Below are the maximum shift of a host atom, outward shift of the neighbours and defect formation energy of 17 point defects in crystals that contain tin, obtained from LDA calculations in CP2K 2026.2.

| crystal | crystal structure | defect | max. shift of a host atom (Å) | mean outward shift of neighbours (Å) | defect formation energy (eV) |
|---|---|---|---|---|---|
| SnBiSbSe4 | R3m | Sn-on-Bi antisite, cell of 28 atoms | 0.114 | -0.011 | -0.013 |
| PbSnS2 | Amm2 | Sn-on-S antisite (1-fold site), cell of 24 atoms | 0.145 | -0.145 | 3.069 |
| SnTe | R-3m | Sn vacancy, +0.75% biaxial strain in the (0001) plane, cell of 31 atoms | 0.053 | 0.027 | 0.561 |
| Sn4Te2SeS | P2/m | S vacancy, −1.5% biaxial strain in the (001) plane, cell of 31 atoms | 0.082 | -0.069 | 2.339 |
| Sn2SeS3 | Imm2 | Sn vacancy (next to 4 S and 2 Se), cell of 23 atoms | 1.318 | 0.010 | 3.696 |
| Cu2ZnSnS4 | I-4 | Cu vacancy (site 2 of 2), cell of 31 atoms | 0.096 | -0.094 | 0.931 |
| TiSnSe4 | P-3m1 | Sn-on-Ti antisite, cell of 24 atoms | 0.126 | 0.122 | 2.786 |
| ZrSnSe2S2 | P3m1 | Se vacancy (next to 3 Zr), cell of 23 atoms | 0.111 | 0.111 | 3.352 |
| Ge3Sn | Cm | Sn-on-Ge antisite (site 2 of 9), cell of 24 atoms | 0.147 | 0.110 | 0.108 |
| SnO | P4/nmm | Sn vacancy, cell of 31 atoms | 0.209 | 0.209 | -0.806 |
| GeSnO4 | Pnc2 | Ge-on-Sn antisite, cell of 24 atoms | 0.141 | -0.102 | -0.112 |
| SiGe2Sn | P3m1 | Ge-on-Si antisite (next to 1 Ge and 3 Si), cell of 32 atoms | 0.037 | 0.036 | -0.079 |
| TiSnTe4 | P2/m | Ti-on-Sn antisite, cell of 24 atoms | 0.236 | -0.194 | -1.664 |
| Al2CdSnO6 | P-3m1 | O vacancy (next to 1 Al), cell of 29 atoms | 0.524 | 0.510 | 1.913 |
| SiGe4Sn | Cm | Ge-on-Sn antisite (next to 2 Ge and 2 Si), cell of 36 atoms | 0.127 | -0.122 | -0.143 |
| SnSe2 | P6_3mc | Se vacancy (site 1 of 2), −3% biaxial strain in the (0001) plane, cell of 23 atoms | 0.317 | 0.027 | 1.279 |
| Si2GeSn | Pmm2 | Si-on-Ge antisite, cell of 32 atoms | 0.032 | -0.031 | 0.080 |

Ranked by defect formation energy, the crystals show no orderly sequence in outward shift of the neighbours. The O vacancy in Al2CdSnO6 has the largest outward shift of the neighbours in the table, at 0.510 Å, and the Ti-on-Sn antisite in TiSnTe4 the smallest, at -0.194 Å. The 3 crystals that contain oxygen have a mean outward shift of the neighbours of 0.206 Å, the others one of -0.016 Å. Energies are for neutral defects, with the pure elements as the source and sink of exchanged atoms.